## Films with (0001) faces that contain oxygen: band gap and mean nearest-neighbour distance

The table lists the band gap and mean nearest-neighbour distance of 11 films with (0001) faces that contain oxygen. All values were calculated with PBE in CP2K 2026.2.

| crystal | crystal structure | film | band gap (eV) | mean nearest-neighbour distance (Å) |
|---|---|---|---|---|
| ScAl2GaO6(0001) | – | 9 Å, Sc at the surface | 2.696 | 1.8928 |
| Al2O3(0001) | R-3c | 13.0 Å | 5.025 | 1.8274 |
| YAl2GaO6(0001) | – | 9 Å, Y at the surface | 1.473 | 1.8986 |
| In2O3(0001) | R-3c | 9.7 Å | 1.259 | 2.1157 |
| Ga2O3(0001) | R-3c | 9.0 Å | 2.530 | 1.9052 |
| La2O3(0001) | P-3m1 | 6.0 Å | 3.760 | 2.4435 |
| SiO2(0001) | P3_221 | 9.1 Å | 3.902 | 1.5985 |
| Al2GaBiO6(0001) | – | 9 Å, Bi at the surface | 3.675 | 1.9145 |
| AlGaO3(0001) | – | 9 Å, Ga at the surface | 3.369 | 1.8761 |
| GeO2(0001) | P3_221 | 7.6 Å | 2.509 | 1.7746 |
| Sc2O3(0001) | R-3c | 9.4 Å | 4.128 | 2.0348 |

No clear trend links the band gap to the mean nearest-neighbour distance here. The mean nearest-neighbour distance of La2O3(0001) is the largest in this set, at 2.4435 Å. At the other end, SiO2(0001) has a mean nearest-neighbour distance of 1.5985 Å.